The table below lists the calculated minimum optical phonon frequency and elastic constant C13 of 14 crystals of four elements, obtained with MACE-MPA-0 in MACE.

| crystal | structure | min. optical phonon at Γ (cm⁻¹) | C13 (GPa) |
|---|---|---|---|
| RbMg2AsSe | I-4m2 | 39.8 | 18.1 |
| Ba2TiMoS6 | P-3m1 | -60.6 | 20.2 |
| BaGaNi2Si | I4mm | 44.5 | 40.0 |
| Na2TaBiO6 | P4/mmm | -122.8 | 44.1 |
| Sr2GaAgO4 | P4/mmm | 56.8 | 51.2 |
| ScInCdO4 | R3m | 56.4 | 80.6 |
| NdFeAuSi3 | P-6m2 | -66.7 | 80.8 |
| MgCdCoO3 | P3m1 | 31.0 | 84.2 |
| YTlGe2N4 | I-4 | 77.0 | 110.4 |
| ZrFeBC | P4mm | 75.4 | 115.2 |
| LaYAl2O6 | P-3m1 | 98.6 | 133.7 |
| HfGaNi2As | I4mm | 78.0 | 135.5 |
| ZrTiMo2N4 | P3m1 | 86.9 | 206.6 |
| NbMo3C2N2 | P3m1 | 75.6 | 270.6 |

There is a general trend for the elastic constant C13 to be higher where the minimum optical phonon frequency is higher. BaGaNi2Si does not fit this tendency: its minimum optical phonon frequency is higher than that of NdFeAuSi3 (44.5 cm⁻¹ against -66.7 cm⁻¹), yet its elastic constant C13 is lower (40.0 GPa against 80.8 GPa).

Negative values in the phonon frequencies should be read as imaginary frequencies. Where they appear, the structure is not stable in this form.